Below are 8 aluminium vacancies in crystals that contain aluminium with their maximum shift of a host atom, defect formation energy and outward shift of the neighbours, as calculated using VASP with PBEsol.

| crystal | crystal structure | defect | max. shift of a host atom (Å) | defect formation energy (eV) | mean outward shift of neighbours (Å) |
|---|---|---|---|---|---|
| Al2AsP | R3m | Al vacancy (next to 3 As and 1 P), +1% biaxial strain in the (0001) plane, cell of 63 atoms | 0.2 | 4.310 | -0.19 |
| LuAl2 | cubic Laves | Al vacancy, cell of 23 atoms | 0.1 | 2.086 | -0.07 |
| Al7Cu | C2/m | Al vacancy (site 4 of 4), cell of 23 atoms | 0.3 | 0.812 | -0.05 |
| Al | P6_3/mmc | Al vacancy (site 2 of 2), cell of 35 atoms | 0.0 | 0.822 | -0.03 |
| AlCo | CsCl type | Al vacancy, cell of 31 atoms | 0.0 | 3.403 | -0.01 |
| Ti4AlCdC2 | P-6m2 | Al vacancy, cell of 31 atoms | 0.0 | 2.991 | 0.00 |
| Al7GaAs8 | C2/m | Al vacancy (site 4 of 4), cell of 31 atoms | 0.2 | 1.804 | 0.03 |
| Al2Ga3InN6 | Cm | Al vacancy (site 2 of 2), cell of 35 atoms | 0.3 | 9.320 | 0.24 |

At the top of the outward shift of the neighbours range sits the Al vacancy in Al2Ga3InN6 with 0.24 Å. At the bottom is the Al vacancy in Al2AsP with -0.19 Å. No clear relation between outward shift of the neighbours and defect formation energy shows up in this table. All defects are taken as neutral. Their energies refer to atoms exchanged with the pure elements.